Calculated surface energy and mean nearest-neighbour distance of films with (100) faces

Each row of the table is one of 7 films with (100) faces, with its surface energy and mean nearest-neighbour distance as obtained from PET-OMat-S+D3(BJ) calculations in UPET.

```
crystal        crystal structure    film  surface energy (J/m²)  mean nearest-neighbour distance (Å)
YSc4N5(100)                 C2/m  13.9 Å                   3.33                               2.1523
Al5P4N(100)                 Imm2   3.7 Å                   0.90                               2.1105
Hf4P4C(100)               I4/mmm   4.5 Å                   0.97                               2.3578
K3Na2Cl5(100)               Immm   4.2 Å                   0.32                               2.7980
MgSiN2(100)               Pna2_1  13.2 Å                   2.34                               1.7893
BaCdSbF(100)              P4/nmm   4.6 Å                   0.63                               2.7025
Ga3Sb2As(100)              I-4m2   8.4 Å                   0.68                               2.5637
```

In this table, a larger mean nearest-neighbour distance mostly goes along with a lower surface energy. One exception is YSc4N5(100) compared with Al5P4N(100): its mean nearest-neighbour distance is larger, 2.1523 Å against 2.1105 Å, but its surface energy of 3.33 J/m² is higher than the 0.90 J/m² of Al5P4N(100). The two ends of the mean nearest-neighbour distance column are K3Na2Cl5(100), whose value of 2.7980 Å is the largest, and MgSiN2(100), whose value of 1.7893 Å is the smallest.